# Results for films with (110) faces: electron affinity and ionisation energy

Each row below is one of 14 films with (110) faces, with its electron affinity and ionisation energy as calculated by the unnamed code using r2SCAN+D3(BJ)-ATM.

\begin{tabular}{lrrrr}
\hline
crystal & crystal structure & film & electron affinity (eV) & ionisation energy (eV) \\
\hline
C(110) & diamond & 13.8 Å, H-capped & 0.59 & 2.990 \\
Rb2Se(110) & antifluorite & 11.5 Å & 1.41 & 3.440 \\
Sr2ZnAsP(110) & Cmc2\_1 & 16.3 Å & 1.68 & 2.728 \\
NbN(110) & I4\_1md & 17.5 Å & 2.46 & 2.855 \\
Sc4InN5(110) & I4/mmm & 9.1 Å & 2.70 & 3.941 \\
AlCuSe2(110) & I-42d & 4.0 Å & 3.09 & 6.034 \\
MoO2(110) & fluorite & 8.7 Å & 3.39 & 4.203 \\
YSc4AlN6(110) & – & 9 Å, Al at the surface & 3.42 & 4.097 \\
HC2N3(110) & Cmc2\_1 & 3.9 Å & 3.75 & 6.640 \\
ThCl4(110) & I4\_1/amd & 17.9 Å & 4.43 & 8.535 \\
InAgSe2(110) & I-42d & 10.7 Å & 4.54 & 5.889 \\
IrO2(110) & Pa-3 & 3.4 Å & 5.02 & 5.057 \\
GeO2(110) & rutile & 9.4 Å & 5.91 & 8.005 \\
BSbO4(110) & I4\_1/amd & 8.9 Å & 6.30 & 8.505 \\
\hline
\end{tabular}

Crystals with a larger electron affinity tend to have a higher ionisation energy as well, though not in every case. An example that goes the other way: the electron affinity of IrO2(110) (5.02 eV) is larger than that of HC2N3(110) (3.75 eV), and still IrO2(110) has a lower ionisation energy, 5.057 eV compared with 6.640 eV.

Sr2ZnAsP(110) likewise does not follow the tendency when set against C(110). With 1.68 eV, its electron affinity is larger than the 0.59 eV of C(110), while its ionisation energy is lower, at 2.728 eV compared with 2.990 eV. The highest ionisation energy in this set belongs to ThCl4(110) (8.535 eV). The lowest belongs to Sr2ZnAsP(110) (2.728 eV).